Here we compare 7 crystals of two elements by their density, density of states near the Fermi level and volume per atom. Every value comes from an r2SCAN calculation in the unnamed code.

```
crystal         density (g/cm³)  DOS within 0.2 eV of the Fermi level (states/eV per atom)  volume per atom (Å³)
Fe7Ru (P-6m2)             9.843                                                       1.08                 10.38
CdAu5 (F-43m)            15.805                                                       0.23                 19.21
CaGe (Cmcm)               3.799                                                       0.35                 24.63
RhRu (P3m1)              12.422                                                       1.03                 13.63
Al7Ru (Cmmm)              4.019                                                       0.45                 14.98
CoMo2 (I4/mcm)           10.040                                                       1.00                 13.83
V7Fe (I4/mmm)             6.744                                                       1.07                 12.70
```

CaGe has the largest volume per atom in the table, 24.63 Å³, while Fe7Ru has the smallest, 10.38 Å³. The table shows an opposing tendency: a larger volume per atom usually goes with a lower density of states near the Fermi level. The trend does not hold for CaGe and CdAu5. The volume per atom of CaGe (24.63 Å³) exceeds that of CdAu5 (19.21 Å³), while the density of states near the Fermi level of CaGe (0.35 states/eV per atom) is higher than the 0.23 states/eV per atom of CdAu5. Split the table in two: 3 crystals contain ruthenium and average a volume per atom of 13.00 Å³, and the remaining ones average 17.59 Å³.